Computed volume per atom and density for a set of crystals of three elements

The table holds volume per atom and density for 17 crystals of three elements. The values come from PW91 calculations run in SIESTA. The formula alone determines the mean atomic mass given in the table.

```
crystal,structure,volume per atom (Å³),density (g/cm³),mean atomic mass (u)
ZrTaC2,R-3m,12.10,10.17,74.0
Cu2AgSn,P3m1,16.50,8.90,88.4
LuNbO4,P2_1,11.95,7.68,55.3
HfSiO4,I4_1/a,9.90,7.56,45.1
BaCu2O2,I4/mmm,14.15,6.96,59.3
Al2NiRu,I4/mmm,12.95,6.85,53.4
La2MnGa6,Fm-3m,20.67,6.71,83.5
La6MgIn,Cm,33.92,5.95,121.6
CaMg2Bi2,P-3m1,30.92,5.44,101.3
AgTcO4,I4_1/a,13.96,5.35,44.8
YSc2N3,P-3m1,12.58,4.86,36.8
WSnO5,I4mm,19.30,4.70,54.6
AlInAs2,P-6m2,26.11,4.64,72.9
Ba2CuSe3,P-6,40.16,3.96,95.9
LiSbS2,P2_1/m,21.88,3.66,48.2
CsClO4,F-43m,20.86,3.08,38.7
RbKCl2,P4/mmm,35.35,2.30,48.9
```

Volume per atom ranges from 9.90 Å³ for HfSiO4 to 40.16 Å³ for Ba2CuSe3. On the whole, as density rises, volume per atom falls, with some departures. Compare Cu2AgSn with YSc2N3: density 8.90 g/cm³ against 4.86 g/cm³, volume per atom 16.50 Å³ against 12.58 Å³. The density of Cu2AgSn is higher, yet its volume per atom is larger. Density is mean atomic mass over volume per atom. For Cu2AgSn the larger volume per atom is outweighed by heavier atoms (88.4 u against 36.8 u), so Cu2AgSn is denser than YSc2N3. Compare CaMg2Bi2 and AgTcO4: density 5.44 g/cm³ and 5.35 g/cm³, volume per atom 30.92 Å³ and 13.96 Å³. Similar in one, clearly apart in the other. For the 6 crystals that contain oxygen, the mean volume per atom is 15.02 Å³, against 23.92 Å³ for the others.